### The Young's modulus, formation energy and longitudinal speed of sound of crystals that contain lithium

This table gathers the Young's modulus, formation energy and longitudinal speed of sound of 15 crystals that contain lithium, all computed at the PBEsol level with VASP 6.6.1.

| crystal | structure | Young's modulus (GPa) | formation energy (eV/atom) | longitudinal speed of sound (km/s) |
|---|---|---|---|---|
| KLi2AsO4 | I-42m | 82 | −1.88 | 5.62 |
| K2Li2TeS | Imma | 34 | −1.14 | 3.83 |
| LiCdN | half-Heusler | 83 | −0.03 | 4.85 |
| CsLiTaNbO6 | R3m | 81 | −2.53 | 4.89 |
| NaLiY2Se4 | C2/m | 67 | −1.71 | 4.15 |
| Li4MgZn3As4 | P-43m | 100 | −0.55 | 5.11 |
| Li2NbAgS4 | P-42m | 21 | −0.92 | 3.16 |
| Li2Ga2TeO3 | C2 | 37 | −1.60 | 4.24 |
| Li8SeS3 | Pm-3m | 75 | −1.33 | 6.37 |
| LiAgPbN2 | P-4m2 | 92 | 0.57 | 4.09 |
| Cs2LiBiCl6 | Fm-3m | 29 | −1.66 | 3.07 |
| Li8S3O | Pm-3m | 75 | −1.41 | 7.07 |
| Li3TaS4 | P-43m | 17 | −1.15 | 2.84 |
| LiGaS2 | I-42d | 56 | −1.04 | 5.06 |
| SrLiAs | P-6m2 | 70 | −0.95 | 4.46 |

- The Young's modulus does not appear to follow the formation energy in any recognisable way here.
- Separating out the 4 crystals that contain oxygen gives an average formation energy of −1.85 eV/atom for this group and −0.90 eV/atom for all others.
- The formation energy ranges from −2.53 eV/atom for CsLiTaNbO6 to 0.57 eV/atom for LiAgPbN2.

Not every crystal in this list is known to be obtainable, and calculations of this sort cannot decide the question. A few exist only on paper.